Crystals of three elements: density and Poisson's ratio

Using VASP 6.6.1 with PBE+D3, we calculated the density and Poisson's ratio for 9 crystals of three elements. The table shows what came out.

```
crystal          structure  density (g/cm³)  Poisson's ratio
ZnGeN2                R-3m            7.139             0.30
Cd2TeS               P-4m2            5.362             0.38
CsHgCl3   cubic perovskite            4.728             0.33
CsPbCl3   cubic perovskite            4.066             0.30
Al3SbAs2             I-4m2            3.871             0.26
CsCuCl3   cubic perovskite            4.096             0.29
ZnSiN2                R-3m            5.855             0.28
LaHS                P4/nmm            5.378             0.27
LiAsSe2               C2/m            4.696             0.22
```

Of the crystals in the table, Cd2TeS has the highest Poisson's ratio, at 0.38, and LiAsSe2 has the lowest Poisson's ratio, at 0.22. We see no clear link between the density and the Poisson's ratio among these crystals. A similar density does not mean a similar Poisson's ratio: Cd2TeS has 5.362 g/cm³ and LaHS has 5.378 g/cm³, but their Poisson's ratios are 0.38 and 0.27.